## Crystals that contain aluminium: mean nearest-neighbour distance and density

We ran SG4 calculations in VASP 6.6.1 for 15 crystals that contain aluminium. The table shows the resulting mean nearest-neighbour distance and density.

| crystal | structure | mean nearest-neighbour distance (Å) | density (g/cm³) |
|---|---|---|---|
| AlAs | zinc blende | 2.45 | 3.721 |
| AlInAu6 | P4/mmm | 2.84 | 16.039 |
| AlGa | Cmcm | 2.69 | 4.493 |
| AlAgTe2 | P-4m2 | 2.67 | 5.435 |
| Al7Cu | Cmmm | 2.75 | 3.391 |
| Sc2AlGa | P4/mmm | 2.89 | 4.177 |
| AlTlAsP | R3m | 2.44 | 5.669 |
| AlIn3O4 | Amm2 | 2.01 | 5.402 |
| AlCuSe2 | Pmn2_1 | 2.35 | 4.828 |
| AlInSe2 | C2/c | 2.59 | 5.161 |
| Al2In3AsP2N2 | Pm | 2.18 | 4.870 |
| Al7Ir | Cmmm | 2.73 | 5.249 |
| AlRu | CsCl type | 2.58 | 8.069 |
| BaAlGeF | P4/nmm | 2.61 | 4.970 |
| Al5Cu | I4/mcm | 2.57 | 3.412 |

Knowing the mean nearest-neighbour distance of a crystal here does not tell much about its density. Of all crystals here, Sc2AlGa has the largest mean nearest-neighbour distance (2.89 Å) and AlIn3O4 the smallest mean nearest-neighbour distance (2.01 Å).